**Elastic constant C44, density, transverse speed of sound and effective electron mass of crystals of two elements**

The table below lists 8 crystals of two elements. For each crystal it gives the elastic constant C44, density, transverse speed of sound and effective electron mass. All values were calculated with rev-vdW-DF2 in CP2K.

| crystal | structure | C44 (GPa) | density (g/cm³) | transverse speed of sound (km/s) | electron mass (mₑ) |
|---|---|---|---|---|---|
| PbTe | rock salt | 14.2 | 7.728 | 1.789 | 0.1 |
| GaN | zinc blende | 144.1 | 5.890 | 4.135 | 0.1 |
| B2Te5 | I4/m | 23.5 | 5.787 | 2.099 | 0.4 |
| SiGe | zinc blende | 66.7 | 3.801 | 3.837 | 0.3 |
| CaO | rock salt | 77.7 | 3.325 | 4.876 | 0.6 |
| Rb2Te | antifluorite | 5.5 | 3.203 | 1.343 | 0.3 |
| BP | wurtzite | 134.5 | 2.951 | 7.436 | 0.3 |
| AlP | wurtzite | 38.0 | 2.314 | 4.491 | 0.3 |

The transverse speed of sound is highest for BP. Its value is 7.436 km/s. The transverse speed of sound is lowest for Rb2Te. Its value is 1.343 km/s. Now compare the transverse speed of sound with the elastic constant C44. Crystals with a higher transverse speed of sound mostly have a higher elastic constant C44 as well. This is a tendency, not a strict rule.

Not every crystal follows this trend. Compare CaO with GaN. CaO has the higher transverse speed of sound of the two, 4.876 km/s against 4.135 km/s. Yet its elastic constant C44 is lower, 77.7 GPa against 144.1 GPa. Let us compare averages. The 3 crystals that contain tellurium have a mean transverse speed of sound of 1.744 km/s. The rest have a mean transverse speed of sound of 4.955 km/s.